### Formation energy and mean nearest-neighbour distance for a set of crystals that contain molybdenum

We calculated the formation energy and mean nearest-neighbour distance of 18 crystals that contain molybdenum with SevenNet-l3i5+D3(BJ). The runs were done in SevenNet 0.13.0. The table shows the results.

| crystal | structure | formation energy (eV/atom) | mean nearest-neighbour distance (Å) |
|---|---|---|---|
| W3MoSe2S6 | Cm | -0.8831 | 2.4249 |
| WMo3Te2S6 | Pm | -0.7723 | 2.4579 |
| WMo2Se2S4 | Cm | -0.8799 | 2.4326 |
| MoSe2 | P6_3/mmc | -0.6933 | 2.5309 |
| MoSeS | P6_3mc | -0.8384 | 2.4498 |
| MoS2 | P6_3/mmc | -1.0125 | 2.4031 |
| W2Mo2SeS7 | P3m1 | -0.9346 | 2.4176 |
| WMo3Te2SeS5 | Pm | -0.7342 | 2.4649 |
| MoTeS | R3m | -0.5683 | 2.5261 |
| WMoTeSe3 | C2/m | -0.5153 | 2.5649 |
| WMoSe2S2 | P-6m2 | -0.7860 | 2.4734 |
| WMoS4 | Pmmn | -0.9938 | 2.4028 |
| Mo3Se2S4 | P1 | -0.8956 | 2.4337 |
| WMo3Te2Se6 | Pm | -0.5402 | 2.5640 |
| Mo4Se3S5 | Pm | -0.8795 | 2.4372 |
| WMoSe2S2 | Cm | -0.8074 | 2.4516 |
| Rb3Mo2Cl9 | P6_3/mmc | -1.5294 | 2.6483 |
| WMo3Te2Se4S2 | Pm | -0.6087 | 2.5055 |

The formation energy ranges from -1.5294 eV/atom for Rb3Mo2Cl9 to -0.5153 eV/atom for WMoTeSe3. The mean nearest-neighbour distance and the formation energy tend to rise together. A larger mean nearest-neighbour distance mostly goes with a higher formation energy. Rb3Mo2Cl9 is an exception. Its mean nearest-neighbour distance is larger than that of WMoSe2S2 (Cm) (2.6483 Å against 2.4516 Å). But its formation energy is lower: -1.5294 eV/atom against -0.8074 eV/atom. The 6 crystals that contain tellurium have a mean formation energy of -0.6232 eV/atom. The others have a mean of -0.9278 eV/atom.